We calculate the band gaps of 10 crystals that contain magnesium with PBEsol, using FLEUR, and collect the results in the table below. The crystal structures stem from an earlier relaxation with r2SCAN. The formula fixes the mean atomic mass, so this column is not a calculated result.

```
crystal    structure  band gap (eV)  mean atomic mass (u)
MgO        NiAs type          4.419                    20
Mg2ZnGeO4     P4/mmm          0.000                    31
Mg3Cu3P4       P-43m          0.000                    39
LaYMgO4         I4mm          2.690                    45
Mg2ZnHgO4     P4/mmm          0.000                    47
Mg3SbAs         Cmme          0.000                    54
Mg2TeSe       P4/mmm          0.710                    64
LuMgCuAs2       P3m1          0.224                    83
MgAg3       P6_3/mmc          0.000                    87
MgTe2           Pa-3          1.101                    93
```

The mean band gap is 1.777 eV among the 4 crystals that contain oxygen and 0.339 eV among the others. For these crystals, knowing the band gap tells us little about the mean atomic mass.

Band gaps from PBEsol usually come out smaller than measured ones. These results say nothing about whether all the crystals can be made. Some of them have never left the page.